The table covers 7 crystals with the wurtzite structure. Their lattice parameter c, Fermi velocity and density were not measured but calculated, using LDA as implemented in SIESTA.

<table>
<tr><th>crystal</th><th>c (Å)</th><th>mean Fermi velocity (×10⁵ m/s)</th><th>density (g/cm³)</th></tr>
<tr><td>InS</td><td>8.141</td><td>4.2</td><td>4.590</td></tr>
<tr><td>WN</td><td>6.384</td><td>4.1</td><td>14.401</td></tr>
<tr><td>InC</td><td>6.069</td><td>5.2</td><td>6.446</td></tr>
<tr><td>NbN</td><td>5.965</td><td>3.4</td><td>6.977</td></tr>
<tr><td>WC</td><td>5.960</td><td>3.7</td><td>13.296</td></tr>
<tr><td>HfN</td><td>5.524</td><td>4.0</td><td>11.361</td></tr>
<tr><td>CuO</td><td>5.312</td><td>2.6</td><td>6.211</td></tr>
</table>

At the two ends of the range of density stood WN with 14.401 g/cm³ and InS with 4.590 g/cm³. Across these crystals, the density and the Fermi velocity varied without any clear relation to each other.